Scope: 14 crystals of space group Pmm2. Quantities: transverse speed of sound, band gap and minimum optical phonon frequency. All were calculated with PBEsol in VASP 6.6.1.

| crystal | transverse speed of sound (km/s) | band gap (eV) | min. optical phonon at Γ (cm⁻¹) |
|---|---|---|---|
| Al4Sb3P | 2.858 | 0.52 | 56.60 |
| Al5InAs6 | 3.009 | 1.16 | 48.82 |
| Mg3CdTe3Se | 1.732 | 1.61 | 40.43 |
| CuAg5Sn2 | 1.662 | 0.00 | 61.20 |
| PtIrW2 | 3.054 | 0.00 | 105.07 |
| TiNbN2 | 5.189 | 0.00 | 222.55 |
| Al4SbAs3 | 3.057 | 0.73 | 64.95 |
| AlGa2InSb4 | 2.268 | 0.15 | 35.89 |
| CoCu3 | 2.657 | 0.00 | 107.96 |
| Ta2WMoP4 | 3.625 | 0.00 | 73.86 |
| GaIn3Sb4 | 1.956 | 0.00 | 37.44 |
| MgZnHg2Te4 | 1.534 | 0.23 | 19.21 |
| LiScTeS | 2.765 | 0.00 | 75.86 |
| Ga2In2Bi3As | 1.606 | 0.00 | 20.63 |

The transverse speed of sound of TiNbN2 is the highest in the set (5.189 km/s). The transverse speed of sound of MgZnHg2Te4 is the lowest (1.534 km/s). Sorting by transverse speed of sound roughly sorts by minimum optical phonon frequency too. A higher transverse speed of sound mostly means a higher minimum optical phonon frequency. An exception: Al4SbAs3 has a higher transverse speed of sound than CoCu3 (3.057 km/s, 2.657 km/s), but a lower minimum optical phonon frequency (64.95 cm⁻¹, 107.96 cm⁻¹). AlGa2InSb4 and CuAg5Sn2 are another exception. AlGa2InSb4 has the higher transverse speed of sound (2.268 km/s against 1.662 km/s), but its minimum optical phonon frequency is lower (35.89 cm⁻¹ against 61.20 cm⁻¹). The 3 crystals that contain gallium have a mean transverse speed of sound of 1.943 km/s. The others average 2.831 km/s.

As a rule, PBEsol underestimates band gaps compared with measurement.